Elastic constant C33 and bulk modulus in a set of crystals of space group P-6m2 that contain nickel

The elastic constant C33 and bulk modulus tabulated here were calculated for 13 crystals of space group P-6m2 that contain nickel. The calculations used EAM and were run in LAMMPS.

```
crystal   C33 (GPa)  bulk modulus (GPa)
FeCo2Ni         306               165.8
Co6NiAg         297               164.4
Co2NiPd         294               172.8
NiCu6Pt         255               143.1
FeNi2           247               142.2
CoNi2Pd         245               152.5
CoNi4Pd5        245               156.7
CoNiPd2         243               163.6
Ni5Pd           232               149.8
Ni2Pd           228               137.4
Fe9Ni           218               110.5
NiAg9           175               107.9
NiAg3           169               109.6
```

In terms of bulk modulus, Co2NiPd (172.8 GPa) and NiAg9 (107.9 GPa) mark the two ends of the range. The bulk modulus and the elastic constant C33 broadly rise together: entries whose bulk modulus is higher mostly have an elastic constant C33 that is higher too. CoNiPd2 and NiCu6Pt illustrate an exception: the bulk modulus of CoNiPd2 (163.6 GPa) is higher than that of NiCu6Pt (143.1 GPa), but the elastic constant C33 of CoNiPd2 (243 GPa) is lower than that of NiCu6Pt (255 GPa). Among the crystals that contain cobalt, 6 in all, the mean bulk modulus comes to 162.6 GPa, whereas the other entries give a mean of 128.6 GPa.